**Computed defect formation energy, outward shift of the neighbours and maximum atomic spin moment for point defects in crystals that contain oxygen**

Each row of the table is one of 6 point defects in crystals that contain oxygen, and the columns give the defect formation energy, outward shift of the neighbours and maximum atomic spin moment. These values were obtained by calculation with r2SCAN+rVV10 in the unnamed code.

```
crystal   crystal structure                                      defect  defect formation energy (eV)  mean outward shift of neighbours (Å)  max. spin moment of an atom (μB)
Y2Mn2O7               Fd-3m                 Y vacancy, cell of 43 atoms                          13.7                                -0.102                               2.6
Mg6NiO8               Fm-3m         Ni-on-Mg antisite, cell of 30 atoms                           3.6                                 0.001                               1.7
Li2VAlO4               Pmmn          V-on-Li antisite, cell of 32 atoms                           2.9                                 0.021                               1.7
ZrO2               P4_2/nmc                Zr vacancy, cell of 23 atoms                           5.7                                 0.088                               0.8
SiGeO4                 Cmmm                Si vacancy, cell of 23 atoms                          15.4                                 0.122                               0.5
Na7Al3O8                P-1  Al vacancy (site 3 of 3), cell of 35 atoms                          12.2                                 0.298                               0.8
```

In this table, outward shift of the neighbours and maximum atomic spin moment tend to pull against each other, with a larger outward shift of the neighbours in most cases pairing with a smaller maximum atomic spin moment. The trend breaks for the Al vacancy in Na7Al3O8 and the Si vacancy in SiGeO4: the Al vacancy in Na7Al3O8 has a larger outward shift of the neighbours (0.298 Å, against 0.122 Å for the Si vacancy in SiGeO4), but the maximum atomic spin moment of the Al vacancy in Na7Al3O8 is larger, at 0.8 μB against 0.5 μB. The largest maximum atomic spin moment belongs to the Y vacancy in Y2Mn2O7 (2.6 μB), the smallest to the Si vacancy in SiGeO4 (0.5 μB). We treat the defects as neutral, and their energies are given for atoms exchanged with the pure elements.